For 12 crystals of space group P-43m, effective hole mass and Debye temperature were computed. The method was PBE, and the program was Quantum ESPRESSO. The table shows the results.

```
crystal      hole mass (mₑ)  elastic Debye temperature (K)
Zr4Co4BiSb3            1.32                          367.6
Mg4HfN4                1.24                          558.8
Zr4Co4Bi3Sb            1.22                          326.6
GaAl3N4                0.62                          805.6
B4PN3                  0.42                         1498.5
Al4P3N                 0.41                          601.0
SnC7                   0.37                         1007.3
Al3GaP4                0.31                          503.8
Ga3BP4                 0.30                          501.0
B4P3N                  0.28                         1160.9
GaB3P4                 0.25                          777.2
GaIn3P4                0.12                          315.1
```

No clear link between the effective hole mass and the Debye temperature appears here. The Debye temperature is highest for B4PN3 (1498.5 K) and lowest for GaIn3P4 (315.1 K). Of the crystals in the table, 4 contain boron. Mean Debye temperature of this group: 984.4 K. Mean Debye temperature of the others: 560.7 K.